**Volume per atom and Young's modulus for crystals of space group Pm**

The table below gives the volume per atom and Young's modulus of 11 crystals of space group Pm, which I calculated with PBEsol in VASP 6.6.1. I did not calculate the mean atomic mass. It follows from the chemical formula.

\begin{tabular}{lrrr}
\hline
crystal & volume per atom (Å³) & mean atomic mass (u) & Young's modulus (GPa) \\
\hline
Sc4AlInN6 & 10.989 & 34 & 339.84 \\
ScGa2InN4 & 12.993 & 44 & 175.99 \\
AlInAsP & 24.020 & 62 & 89.94 \\
SrCa3Br2N2 & 20.908 & 49 & 88.24 \\
Zn4TeSeS2 & 22.117 & 67 & 76.46 \\
Mg2ZnCdS3O & 19.535 & 42 & 58.13 \\
Ba3SrBr2N2 & 27.117 & 86 & 53.89 \\
Al2In2SeS3 & 22.171 & 57 & 53.05 \\
ZnCd2HgSe3S & 25.953 & 95 & 47.07 \\
Na2Sb2Te3Se & 29.425 & 94 & 46.61 \\
Ga4SeS3 & 22.772 & 57 & 31.33 \\
\hline
\end{tabular}

I find the largest value of Young's modulus for Sc4AlInN6, 339.84 GPa, and the smallest for Ga4SeS3, 31.33 GPa. Where the volume per atom is larger, the Young's modulus tends to be lower. AlInAsP goes against this. Its volume per atom is larger than that of Mg2ZnCdS3O (24.020 Å³ against 19.535 Å³), yet its Young's modulus is higher (89.94 GPa against 58.13 GPa). Another case I noted: the volume per atom of Ba3SrBr2N2 is larger than that of Ga4SeS3 (27.117 Å³ and 22.772 Å³), while its Young's modulus, at 53.89 GPa, is higher than the 31.33 GPa I obtained for Ga4SeS3.